The table lists the density of states near the Fermi level and Fermi velocity of 13 crystals that contain copper, calculated with PBE in Quantum ESPRESSO 7.5. The crystal structures were relaxed beforehand with PBEsol. No calculation lies behind the mean atomic mass. The formula fixes it.

```
crystal	structure	mean atomic mass (u)	DOS within 0.2 eV of the Fermi level (states/eV per atom)	mean Fermi velocity (×10⁵ m/s)
LaCdCuAu	F-43m	127.96	0.9	4.58
TiCuW2	R3m	119.77	1.1	2.86
Cu2Ir	I4/mmm	106.44	0.9	3.75
LaCdCuPd	F-43m	105.32	0.5	5.55
NiCuIrRu	F-43m	103.88	1.2	1.98
ZnNiCuAu	F-43m	96.15	0.4	7.52
AlNiCuIr	P4mm	85.36	0.7	3.19
Cu2AgRh	P4/mmm	84.47	0.6	4.58
TaAlNiCu	P4mm	82.54	0.7	4.54
Zr2CoCu	Pm	76.23	0.9	2.31
CuBiO2	P4mm	76.13	0.2	5.25
AlCuAg	Pmmm	66.13	0.4	9.13
AlNiCu	Pmmm	49.74	0.4	6.27
```

- Density of states near the Fermi level and Fermi velocity tend to move in opposite directions in this table.
- LaCdCuAu goes against this: its density of states near the Fermi level is higher than that of AlNiCuIr (0.9 states/eV per atom against 0.7 states/eV per atom), yet its Fermi velocity is higher (4.58 ×10⁵ m/s against 3.19 ×10⁵ m/s).
- The mean Fermi velocity is 2.97 ×10⁵ m/s among the 3 crystals that contain iridium and 5.26 ×10⁵ m/s among the rest.
- Fermi velocity ranges from 1.98 ×10⁵ m/s for NiCuIrRu to 9.13 ×10⁵ m/s for AlCuAg.